This page collects the calculated band gaps of 13 crystals of space group Pnnm, obtained with PBE in FLEUR. Structures come from an earlier relaxation with PBEsol. The mean atomic mass follows from the formula alone and was not calculated.

```
crystal  band gap (eV)  mean atomic mass (u)
RuSb2            0.000                114.86
WSb2             0.000                142.45
InTe             0.000                121.21
FeSb2            0.000                 99.79
RuTe2            0.340                118.76
OsSb2            0.345                144.58
RuP2             0.486                 54.34
OsAs2            0.676                113.36
OsP2             0.809                 84.06
AlH3             3.207                  7.50
MgCl2            4.949                 31.74
CaCl2            5.370                 36.99
SrCl2            5.424                 52.84
```

Mean atomic mass and band gap mostly run opposite: a higher mean atomic mass usually comes with a smaller band gap. Compare OsSb2 and RuSb2: the mean atomic mass of OsSb2 is higher (144.58 u against 114.86 u), but its band gap is larger (0.345 eV against 0.000 eV). With one element replaced by the next in its group, the band gap goes up each time: MgCl2 4.949 eV, CaCl2 5.370 eV, SrCl2 5.424 eV.

As usual for PBE, the calculated band gaps are likely smaller than measured.